### Distance to the site's neighbours, change in volume per atom and substitution energy for antimony-doped crystals

Calculated distance to the site's neighbours, change in volume per atom and substitution energy of 10 antimony-doped crystals are given below. Method: PBE+D3(BJ). Program: unnamed code.

| crystal | crystal structure | defect | mean distance to neighbours (Å) | change in volume (%) | substitution energy (eV) |
|---|---|---|---|---|---|
| W3MoTe8 | Pm | Sb-doped, cell of 24 atoms | 2.801 | -1.10 | 0.53 |
| VSe2 | CdI2 type | Sb-doped, +1.5% biaxial strain in the (0001) plane, cell of 24 atoms | 2.741 | -0.32 | 1.08 |
| HfSnSe2S2 | P3m1 | Sb-doped, cell of 24 atoms | 2.901 | -0.26 | 3.06 |
| GaIn3Te2Se2 | P3m1 | Sb-doped, cell of 32 atoms | 2.667 | 0.53 | 1.14 |
| Zr2TiSnN4Cl4 | Fmm2 | Sb-doped, cell of 36 atoms | 2.122 | 0.63 | 5.66 |
| TiPdMoS6 | Cm | Sb-doped, cell of 45 atoms | 2.821 | 0.77 | 0.83 |
| W3MoS8 | Imm2 | Sb-doped, cell of 48 atoms | 2.546 | 1.93 | 5.40 |
| TiSnSe2S2 | P3m1 | Sb-doped, cell of 24 atoms | 2.653 | 3.42 | 2.97 |
| MoSeS | P-6m2 | Sb-doped, cell of 24 atoms | 2.556 | 4.01 | 4.68 |
| MgZnH4O4 | C2/m | Sb-doped, cell of 40 atoms | 2.367 | 7.43 | 6.87 |

The table shows a tendency toward a larger change in volume per atom in crystals with a higher substitution energy. Compare Sb-doped HfSnSe2S2 and Sb-doped TiPdMoS6: substitution energy 3.06 eV against 0.83 eV, change in volume per atom -0.26 % against 0.77 %. Here the higher substitution energy comes with a change in volume per atom that is smaller. The same departure occurs for Sb-doped Zr2TiSnN4Cl4 relative to Sb-doped TiSnSe2S2: with substitution energy at 5.66 eV against 2.97 eV, the change in volume per atom of Sb-doped Zr2TiSnN4Cl4 is smaller, at 0.63 % against 3.42 %. Sb-doped MgZnH4O4 has the largest change in volume per atom in the table (7.43 %), Sb-doped W3MoTe8 the smallest (-1.10 %).

Defect energies are for neutral defects, with atoms exchanged with the pure elements.